### Computed work function and surface energy for films with (0001) faces

This table gathers work function and surface energy for 7 films with (0001) faces. All of them came from PBE calculations run in Quantum ESPRESSO 7.5.

| crystal | crystal structure | film | work function (eV) | surface energy (J/m²) |
|---|---|---|---|---|
| CuAu2(0001) | P-3m1 | 6.7 Å | 4.92 | 0.63 |
| Ga2InAu2(0001) | P6_3/mmc | 19.7 Å | 4.03 | 0.65 |
| AlP(0001) | R-3m | 19.7 Å | 4.58 | 1.45 |
| NbCo3(0001) | P6_3/mmc | 6.2 Å | 4.95 | 2.67 |
| TiPd3(0001) | P6_3/mmc | 11.3 Å | 4.99 | 1.53 |
| Cd(0001) | hcp | 7.9 Å | 3.99 | 0.21 |
| Hf3Sb(0001) | P6_3/mmc | 5.2 Å | 4.01 | 1.19 |

Crystals with a larger work function mostly had a higher surface energy as well. A counterexample came from CuAu2(0001) and Hf3Sb(0001): with 4.92 eV the work function of CuAu2(0001) was larger than the 4.01 eV of Hf3Sb(0001), but its surface energy of 0.63 J/m² was lower than 1.19 J/m². No crystal in the table exceeded the work function of TiPd3(0001), which came to 4.99 eV, and none fell below the 3.99 eV of Cd(0001). CuAu2(0001) and NbCo3(0001) had nearly the same work function, 4.92 eV and 4.95 eV, but clearly different surface energies: 0.63 J/m² and 2.67 J/m².